**Calculated bulk modulus and estimated Vickers hardness of crystals that contain gallium**

The table below lists the bulk modulus and estimated Vickers hardness of 12 crystals that contain gallium, all calculated with PBEsol in the unnamed plane-wave code.

```
crystal,structure,bulk modulus (GPa),estimated Vickers hardness (GPa)
AlGa2N3,Cmc2_1,193.0,16.7
Ga6PN5,P31m,161.1,13.7
GaB2SbAs2,P3m1,95.5,10.5
Ga5AsP4,I-4,81.7,7.7
Al2GaInP4,Pm,80.4,6.3
Al2GaB3Sb6,P3m1,67.5,5.5
GaInAs2,P-4m2,61.4,4.9
AlGaIn3As5,Cm,60.9,4.8
GaIn2As3,Imm2,59.4,4.6
Ga4In2Sb3As3,P3m1,54.6,4.5
Al3Ga2InSb6,Pm,51.0,4.2
AlGa2In2Sb5,I-4m2,47.7,3.8
```

Here the order by bulk modulus and the order by estimated Vickers hardness are identical for every crystal in the table. The 7 crystals that contain indium have a mean bulk modulus of 59.3 GPa, while the rest have a mean of 119.8 GPa. Of the crystals in the table, AlGa2N3 has the highest bulk modulus, at 193.0 GPa, and AlGa2In2Sb5 has the lowest, at 47.7 GPa.